Surface energy, work function and band gap for films that contain lithium: calculated values

The table below lists surface energy, work function and band gap for 11 films that contain lithium, all calculated with PBEsol in GPAW.

```
crystal            crystal structure    film  surface energy (J/m²)  work function (eV)  band gap (eV)
NaLiGa8(010)                    C2/m   6.3 Å                   0.71                3.98            0.0
LiCd(111)                      Fd-3m  11.5 Å                   1.24                3.85            0.0
Li2AlCuAs2(11-20)                R3m   6.2 Å                   0.57                4.11            0.0
Li2CdGe(110)                 Heusler   9.0 Å                   0.54                3.45            0.0
LiAg(110)                  CsCl type  17.6 Å                   0.74                3.50            0.0
LiSbTe2(100)                 P-42_1m   3.7 Å                   0.39                4.96            0.0
LiAg2(001)                      P2/m   6.9 Å                   0.91                4.07            0.0
Li5Mg(10-10)                   P-62m   9.1 Å                   0.55                3.02            0.0
LiMg2(10-10)                   P-3m1   5.5 Å                   0.65                3.62            0.0
Li3Au(110)                     Fm-3m   6.6 Å                   0.75                3.46            0.0
Li2AgP(0001)                P6_3/mmc   7.6 Å                   0.48                1.96            0.0
```

The surface energy runs from 0.39 J/m² for LiSbTe2(100) up to 1.24 J/m² for LiCd(111). There is no obvious pattern linking the surface energy to the work function in these results.